## Computed band gaps for crystals that contain indium

This table holds calculated band gaps for 9 crystals that contain indium, obtained with GLLB-SC in GPAW. All structures had first been relaxed with PBE+D3(BJ). Unlike the other columns, the mean atomic mass was fixed by the formula alone.

\begin{tabular}{lrrr}
\hline
crystal & structure & mean atomic mass (u) & band gap (eV) \\
\hline
GaIn3Te4 & P3m1 & 115.6 & 0.4 \\
In2TeSe & Cm & 109.1 & 0.6 \\
GaInTeSe & Cm & 97.8 & 0.8 \\
GaIn3TeSe3 & P3m1 & 97.3 & 0.6 \\
LiInI2Br2 & P2/m & 89.2 & 2.6 \\
In2SeS & P-6m2 & 85.2 & 1.2 \\
AlInSe2 & Cm & 74.9 & 2.0 \\
InCuP2Se6 & P-31c & 71.4 & 1.1 \\
In2BrClO2 & Pmm2 & 62.8 & 3.8 \\
\hline
\end{tabular}

On the whole, the band gap fell as the mean atomic mass rose, though not in every case. LiInI2Br2 and InCuP2Se6 went against this. LiInI2Br2 had the higher mean atomic mass, 89.2 u against 71.4 u, but its band gap, 2.6 eV, was larger than the 1.1 eV of InCuP2Se6. The smallest band gap in the table belonged to GaIn3Te4 (0.4 eV), the largest to In2BrClO2 (3.8 eV). For the crystals that contain tellurium, 4 in all, the mean band gap came to 0.6 eV. The others averaged 2.1 eV.